Each row is one of 20 crystals of four elements. The columns give formation energy and mean nearest-neighbour distance. Every value was calculated with PET-OMAD-S, using UPET.

| crystal | structure | formation energy (eV/atom) | mean nearest-neighbour distance (Å) |
|---|---|---|---|
| BeCdNCl | P3m1 | -0.337 | 1.879 |
| AlGa3As2N2 | Pm | -0.376 | 2.075 |
| Y3GaIn2N6 | P4mm | -0.864 | 2.223 |
| YAlInN3 | P3m1 | -0.873 | 2.230 |
| Al2Ga2As3N | P-4m2 | -0.405 | 2.269 |
| Cd2AgCCl | Imma | 0.303 | 2.408 |
| Si2Ge4SnPb | Fmm2 | 0.154 | 2.499 |
| HfTi2PbS6 | P4/mmm | -0.820 | 2.503 |
| AlIn4As4P | Cm | -0.243 | 2.541 |
| Zn3AlPt3Sn | Amm2 | -0.414 | 2.589 |
| CdAg2SnSe4 | I-42m | -0.288 | 2.589 |
| WMoSi3Ge | P4mm | -0.409 | 2.596 |
| Ta4InTe4Se4 | F-43m | -0.548 | 2.599 |
| Ga3In3Sb4As2 | Cm | -0.114 | 2.601 |
| CdCu2SnTe4 | P1 | -0.110 | 2.607 |
| ZrHf4Ta5Si6 | P3 | -0.686 | 2.641 |
| Hf4ZnGa6Ag | C2/m | -0.390 | 2.709 |
| SrCaAsI | Pmm2 | -1.160 | 2.913 |
| CdPbTeS | Pmm2 | -0.351 | 2.931 |
| Y2InPdSn4 | P4/mmm | -0.615 | 3.112 |

For formation energy, Cd2AgCCl leads with 0.303 eV/atom. SrCaAsI comes last with -1.160 eV/atom. The formation energy and the mean nearest-neighbour distance show no clear relation in this table. Of the crystals listed, 3 contain yttrium. On average, their formation energy is -0.784 eV/atom. For the others it is -0.364 eV/atom.

These are calculated crystals. Some have not been made and exist only on paper. The calculations do not show which can be.